Computed mean nearest-neighbour distance, band gap and layer spacing in sheets that contain chlorine

The table lists the mean nearest-neighbour distance, band gap and layer spacing of 9 sheets that contain chlorine, calculated with r2SCAN+rVV10 in VASP.

\begin{tabular}{lrrrr}
\hline
crystal & form & mean nearest-neighbour distance (Å) & band gap (eV) & layer spacing (Å) \\
\hline
FeCl2 & parallel, Cl over Fe & 2.4507 & 0.0 & 5.868 \\
BiTeCl & 3 layers & 2.9683 & 0.4 & 6.345 \\
Sc2CCl2 & 2 layers & 2.4352 & 1.1 & 8.871 \\
CrClO & 2 layers & 2.0911 & 1.5 & 7.718 \\
CoCl2 & 2 layers & 2.4265 & 1.5 & 5.753 \\
ZrNCl & 2 layers & 2.3383 & 2.1 & 9.218 \\
CrCl3 & 2 layers & 2.3441 & 2.4 & 5.763 \\
Bi2BrClO2 & 2 layers & 2.5852 & 2.8 & 7.868 \\
Mg3ICl5 & 2 layers & 2.5370 & 5.6 & 6.363 \\
\hline
\end{tabular}

- Among these crystals, the layer spacing is largest for ZrNCl and smallest for CoCl2, at 9.218 Å and 5.753 Å respectively.
- Knowing the layer spacing of a crystal in this table says little about its band gap.
- A similar layer spacing does not guarantee a similar band gap. BiTeCl (6.345 Å) and Mg3ICl5 (6.363 Å) are close in layer spacing, yet their band gap is 0.4 eV and 5.6 eV.